### Table of lattice parameter c and volume per atom for crystals of space group P6/mmm that contain boron

The table below lists the lattice parameter c and volume per atom of 7 crystals of space group P6/mmm that contain boron, calculated with rSCAN in VASP.

```
crystal	c (Å)	volume per atom (Å³)
VB2	3.023	7.763
AlB2	3.247	8.374
TiB2	3.224	8.500
TaB2	3.319	9.127
NbB2	3.321	9.204
ZrB2	3.544	10.241
YB2	3.857	12.071
```

Where the volume per atom is larger, the lattice parameter c is mostly larger as well. For TiB2 (volume per atom 8.500 Å³, lattice parameter c 3.224 Å) and AlB2 (volume per atom 8.374 Å³, lattice parameter c 3.247 Å), the tendency fails: the larger volume per atom belongs to TiB2, yet its lattice parameter c is smaller. Moving one element down its group gives the series VB2 7.763 Å³, NbB2 9.204 Å³, TaB2 9.127 Å³, and along it the volume per atom changes direction.